# Results for crystals of three elements: Poisson's ratio, elastic constant C44 and bulk modulus

The following values are calculated, not measured: Poisson's ratio, elastic constant C44 and bulk modulus for 10 crystals of three elements, obtained with PBEsol in the unnamed code.

| crystal | structure | Poisson's ratio | C44 (GPa) | bulk modulus (GPa) |
|---|---|---|---|---|
| Ta3NbC4 | I4/mmm | 0.22 | 185.1 | 340 |
| NbRuN | P4/nmm | 0.28 | 141.0 | 308 |
| ZrTiN2 | P4/mmm | 0.24 | 137.3 | 277 |
| Ga2AsP | I-42d | 0.24 | 61.2 | 77 |
| CdTiO3 | R3c | 0.31 | 54.1 | 149 |
| TiNiSi2 | P4/mmm | 0.36 | 52.6 | 171 |
| CdHg4S5 | I-4m2 | 0.38 | 24.5 | 60 |
| YMgAg | P-62m | 0.36 | 21.9 | 56 |
| LiAlTe2 | I-42d | 0.32 | 18.7 | 30 |
| MgHgO2 | R-3m | 0.37 | 5.2 | 103 |

There is a general tendency for the elastic constant C44 to be lower in crystals whose Poisson's ratio is higher, with some departures. One departure from the trend: CdHg4S5 has a higher Poisson's ratio than LiAlTe2 (0.38 versus 0.32), while its elastic constant C44 is higher (24.5 GPa versus 18.7 GPa). At the upper end of the elastic constant C44 values is Ta3NbC4 with 185.1 GPa. At the lower end is MgHgO2 with 5.2 GPa.